**Change in volume per atom and distance to the site's neighbours of nickel-doped crystals**

For 14 nickel-doped crystals, we calculated the change in volume per atom and distance to the site's neighbours. The calculations used PBE and were carried out in VASP 6.6.1.

| crystal | crystal structure | defect | change in volume (%) | mean distance to neighbours (Å) |
|---|---|---|---|---|
| CaPd2 | cubic Laves | Ni-doped, cell of 24 atoms | −1.2 | 2.6361 |
| Al5CuWMo | P4/mmm | Ni-doped, cell of 32 atoms | −0.3 | 2.6970 |
| Nb2MnCoSb2 | R3m | Ni-doped, cell of 24 atoms | 0.4 | 2.6268 |
| Fe2CoPt | Pmm2 | Ni-doped, cell of 24 atoms | −1.5 | 2.7091 |
| BaFeCoAs2 | I-4m2 | Ni-doped, cell of 25 atoms | 0.3 | 2.3754 |
| Cu2S3O12 | R-3 | Ni-doped, cell of 34 atoms | −3.2 | 1.9413 |
| Li2FeCoP2 | P-4m2 | Ni-doped, cell of 24 atoms | −3.0 | 2.6767 |
| LiAgF2 | P3m1 | Ni-doped, cell of 36 atoms | −0.3 | 2.0073 |
| BaZrO3 | cubic perovskite | Ni-doped, cell of 40 atoms | −2.6 | 2.0055 |
| Zn5CdO6 | Pmm2 | Ni-doped, cell of 24 atoms | −0.5 | 1.9849 |
| Zn2Pt | antifluorite | Ni-doped, cell of 24 atoms | −1.7 | 2.4865 |
| AlCo2Si2 | P-3m1 | Ni-doped, cell of 30 atoms | −0.5 | 2.3817 |
| RuSi | P2_13 | Ni-doped, cell of 32 atoms | −0.9 | 2.6722 |
| Rh2S3 | R-3c | Ni-doped, cell of 30 atoms | −0.6 | 2.3420 |

In this table, the change in volume per atom and the distance to the site's neighbours show no clear relation. Among the crystals, 3 contain oxygen. Their mean distance to the site's neighbours is 1.9772 Å, compared with 2.5101 Å for the others.